We tabulate the maximum atomic spin moment and gap between filled and empty levels for 9 point defects in crystals that contain lithium. Every entry was calculated. The method is HSE03, and the program is VASP 6.6.1. The geometry of each crystal was first relaxed with PBEsol.

| crystal | crystal structure | defect | max. spin moment of an atom (μB) | gap between filled and empty levels (eV) |
|---|---|---|---|---|
| Li3MnO2F2 | Cmmm | Ni-doped, cell of 32 atoms | 3.710 | 2.6 |
| LiH2N | I-4 | H vacancy (site 1 of 2), cell of 63 atoms | 0.588 | 2.5 |
| Li2ZrF6 | P-31m | Cu interstitial, cell of 28 atoms | 0.191 | 1.1 |
| SrLiTiH6 | F-43m | V-doped, cell of 36 atoms | 1.870 | 1.1 |
| Li6MgCl8 | Fm-3m | Cl vacancy (5-fold site), cell of 29 atoms | 0.056 | 0.9 |
| LiAg3I4 | P-43m | Pd-doped, cell of 32 atoms | 0.633 | 0.8 |
| Li4CdP2 | R-3m | P-on-Cd antisite, cell of 28 atoms | 0.162 | 0.4 |
| Li3P | P6_3/mmc | Si-doped, +2% biaxial strain in the (0001) plane, cell of 72 atoms | 0.157 | 0.2 |
| Li2MnO2 | P-3m1 | 25% N | 4.533 | 0.0 |

In this table, the maximum atomic spin moment and the gap between filled and empty levels show no clear relation. The maximum atomic spin moment ranges from 0.056 μB to 4.533 μB. The low end is the Cl vacancy in Li6MgCl8. The high end is Li2MnO2 with 25% N.